**Single layers: effective electron mass, electron affinity and band gap**

This table contains 7 single layers. Their effective electron mass, electron affinity and band gap were computed with LDA in GPAW. Prior to these calculations, the structures were relaxed with PBE+D3(BJ).

```
crystal    electron mass (mₑ)  electron affinity (eV)  band gap (eV)
MgI2                    0.752                   2.878            3.8
SiS2                    0.476                   3.537            3.1
MgZnCl4                 0.459                   3.757            4.3
MgHgI4                  0.538                   4.158            1.9
WMo2Se2S4               0.490                   4.163            1.7
Sb6Te8S                 0.109                   4.329            0.7
HfS3                    0.406                   5.170            0.9
```

- The effective electron mass ranges from 0.109 mₑ for Sb6Te8S to 0.752 mₑ for MgI2.
- A larger electron affinity is in general accompanied by a smaller effective electron mass.
- The tendency is not followed by MgHgI4 and SiS2. Although the electron affinity of MgHgI4 is larger (4.158 eV against 3.537 eV), its effective electron mass is larger than that of SiS2 (0.538 mₑ against 0.476 mₑ).
- Crystals that contain sulfur, 4 in number, average 0.370 mₑ in effective electron mass, while the remaining crystals average 0.583 mₑ.